Palladium vacancies in crystals that contain palladium: outward shift of the neighbours and density of states near the Fermi level

For 15 palladium vacancies in crystals that contain palladium, the table gives outward shift of the neighbours and density of states near the Fermi level as calculated with PBEsol in VASP.

```
crystal   crystal structure                                                                   defect  mean outward shift of neighbours (Å)  DOS within 0.4 eV of the Fermi level (states/eV per atom)
LiPd2Ge             Heusler                                             Pd vacancy, cell of 31 atoms                                 −0.15                                                      0.402
ZnAl4Pd                R-3m                                             Pd vacancy, cell of 23 atoms                                 −0.08                                                      0.333
LaPd5                P6/mmm                               Pd vacancy (6-fold site), cell of 35 atoms                                 −0.07                                                      0.708
FePdSi4                R-3m                                             Pd vacancy, cell of 23 atoms                                 −0.06                                                      0.457
Cu3Pd                P4/mmm      Pd vacancy, −2% biaxial strain in the (001) plane, cell of 31 atoms                                 −0.06                                                      0.331
NbPd3                I4/mmm                               Pd vacancy (site 1 of 2), cell of 35 atoms                                 −0.04                                                      0.509
MgPd              CsCl type                                             Pd vacancy, cell of 31 atoms                                 −0.04                                                      0.364
Al3Pd2                 C2/m  Pd vacancy, −1.5% biaxial strain in the (11-20) plane, cell of 29 atoms                                 −0.04                                                      0.278
Lu2Pd2Pb             P4/mbm                                             Pd vacancy, cell of 29 atoms                                 −0.04                                                      0.533
Pd2Si                I4/mmm    Pd vacancy, +1.5% biaxial strain in the (001) plane, cell of 23 atoms                                 −0.03                                                      0.431
PdS               NiAs type     Pd vacancy, +2% biaxial strain in the (0001) plane, cell of 35 atoms                                 −0.02                                                      0.602
PdPt3Si2               Amm2                               Pd vacancy (site 1 of 2), cell of 35 atoms                                 −0.01                                                      0.195
PdSe2                  Pa-3                                             Pd vacancy, cell of 23 atoms                                  0.00                                                      0.563
SrPd2           cubic Laves                                             Pd vacancy, cell of 23 atoms                                  0.01                                                      0.437
PdTeSe                 P3m1                                             Pd vacancy, cell of 26 atoms                                  0.24                                                      0.440
```

Of the crystals in the table, the Pd vacancy in LaPd5 has the highest density of states near the Fermi level, 0.708 states/eV per atom, and the Pd vacancy in PdPt3Si2 the lowest density of states near the Fermi level, 0.195 states/eV per atom. In this table the density of states near the Fermi level and the outward shift of the neighbours show no clear relation.